# Table of formation energy and mean nearest-neighbour distance for crystals that contain zinc

This table gives formation energy and mean nearest-neighbour distance for 11 crystals that contain zinc. Calculations done in VASP at the TM level. Not all of these crystals may be possible to make. Calculations of this kind cannot tell. Some are only known on paper.

| crystal | structure | formation energy (eV/atom) | mean nearest-neighbour distance (Å) |
|---|---|---|---|
| MgV2ZnO6 | Amm2 | -2.288 | 1.832 |
| SrZnSi | P6_3/mmc | -0.431 | 2.741 |
| LaZnSi | P6_3/mmc | -0.696 | 2.692 |
| BaZnSi | P6_3/mmc | -0.380 | 2.818 |
| Zn3HgTe4 | P-43m | -0.268 | 2.659 |
| Zn3PbTe4 | Pm-3m | -0.096 | 2.942 |
| ZnGeAs2 | I-42d | -0.099 | 2.434 |
| TiZnGaIr | F-43m | -0.547 | 2.645 |
| Zn3CdO4 | P-4m2 | -1.301 | 2.013 |
| Zn3CdSe4 | P-4m2 | -0.578 | 2.471 |
| Zn2GaCuS4 | I-42m | -0.667 | 2.298 |

Zn3PbTe4 has the highest formation energy in the table, -0.096 eV/atom. MgV2ZnO6 has the lowest, -2.288 eV/atom. Trend: higher formation energy, larger mean nearest-neighbour distance. It holds for most rows, not all.

Not all pairs follow. For ZnGeAs2, formation energy is -0.099 eV/atom and mean nearest-neighbour distance is 2.434 Å. For LaZnSi, formation energy is -0.696 eV/atom and mean nearest-neighbour distance is 2.692 Å. So the higher formation energy comes with the smaller mean nearest-neighbour distance here. A further exception is Zn3HgTe4 versus SrZnSi. Zn3HgTe4 has formation energy -0.268 eV/atom and mean nearest-neighbour distance 2.659 Å. SrZnSi has formation energy -0.431 eV/atom and mean nearest-neighbour distance 2.741 Å. The higher formation energy goes with the smaller mean nearest-neighbour distance here too.